Crystals that contain hafnium: formation energy, effective electron mass and mean nearest-neighbour distance

For 11 crystals that contain hafnium, the table reports the formation energy, effective electron mass and mean nearest-neighbour distance. These are calculated values: VASP was used with r2SCAN throughout.

| crystal | formation energy (eV/atom) | electron mass (mₑ) | mean nearest-neighbour distance (Å) |
|---|---|---|---|
| Hf3Si5C8 (P-4) | −0.197 | 0.50 | 1.9521 |
| CaHfN2 (I4_1/amd) | −1.764 | 0.18 | 2.2138 |
| ZrHfSn2O6 (P4mm) | −2.683 | 0.33 | 2.0898 |
| Sr2HfPbO6 (Amm2) | −2.778 | 0.25 | 2.1886 |
| ZrHfPb2O6 (Pmm2) | −2.800 | 0.33 | 2.1347 |
| ZrHfPb2O6 (Imm2) | −2.807 | 0.35 | 2.0991 |
| Sr2HfGeO6 (Fm-3m) | −3.152 | 0.44 | 2.0913 |
| ZrHfNbVO8 (I-4) | −3.313 | 1.43 | 1.9558 |
| Ca2HfO4 (Pbam) | −3.596 | 0.68 | 2.1593 |
| Hf3TiO8 (P-4m2) | −3.691 | 1.42 | 2.0135 |
| Zr3Hf2O10 (C2/m) | −3.786 | 0.94 | 2.1858 |

Looking at the effective electron mass and the formation energy side by side, one tends to fall as the other rises. Not every pair follows the trend. Hf3Si5C8, whose effective electron mass is larger than that of ZrHfPb2O6 (Pmm2) (0.50 mₑ versus 0.33 mₑ), has a formation energy of −0.197 eV/atom, which is higher than the −2.800 eV/atom found for ZrHfPb2O6 (Pmm2). The same kind of exception appears for ZrHfNbVO8 and Zr3Hf2O10. Although ZrHfNbVO8 has the larger effective electron mass, with 1.43 mₑ against 0.94 mₑ, the formation energy of ZrHfNbVO8 is higher, at −3.313 eV/atom compared with −3.786 eV/atom for Zr3Hf2O10. Of all crystals in the table, Hf3Si5C8 has the highest formation energy (−0.197 eV/atom) and Zr3Hf2O10 the lowest (−3.786 eV/atom).